Each row of the table is one of 15 bismuth-doped crystals that contain selenium. The columns give the change in volume per atom and maximum gap near the Fermi level. These are results of r2SCAN calculations in the unnamed plane-wave code.

```
crystal,crystal structure,defect,change in volume (%),max. gap near the Fermi level (eV)
Zn2CdHgSe2S2,Pm,"Bi-doped, cell of 32 atoms",1.4,1.211
Pb3SeS2,I4/mmm,"Bi-doped, cell of 30 atoms",1.1,0.370
Zn3Al2Se6,R3,"Bi-doped, cell of 44 atoms",1.6,1.635
InAg2BSe4,I-4,"Bi-doped, cell of 32 atoms",1.8,0.376
CdSe,wurtzite,"Bi-doped, cell of 36 atoms",2.1,1.248
Ge2SnTe2Se,Cm,"Bi-doped, cell of 24 atoms",-0.6,0.308
MgSe,rock salt,"Bi-doped, cell of 54 atoms",1.5,1.324
InCuSe2,I-42d,"Bi-doped, cell of 32 atoms",1.6,0.276
CdCuAgSiSe4,I-4,"Bi-doped, cell of 32 atoms",1.9,0.269
Pb7Se2S5,P-1,"Bi-doped, cell of 28 atoms",-0.2,0.578
IrSnSe,P2_1/c,"Bi-doped, cell of 36 atoms",0.7,0.444
RuTeSe,Pmn2_1,"Bi-doped, cell of 24 atoms",2.1,0.392
Sn2PbTeSe2,P2_1,"Bi-doped, cell of 24 atoms",1.2,0.412
Ga2Se3,Cc,"Bi-doped, cell of 50 atoms",1.1,1.095
Ga2TeSe2,I4_1md,"Bi-doped, cell of 30 atoms",0.1,0.870
```

3 crystals in the table contain tin. Their mean change in volume per atom is 0.4 %. The mean for the others is 1.3 %. There is no clear link between the maximum gap near the Fermi level and the change in volume per atom in this set.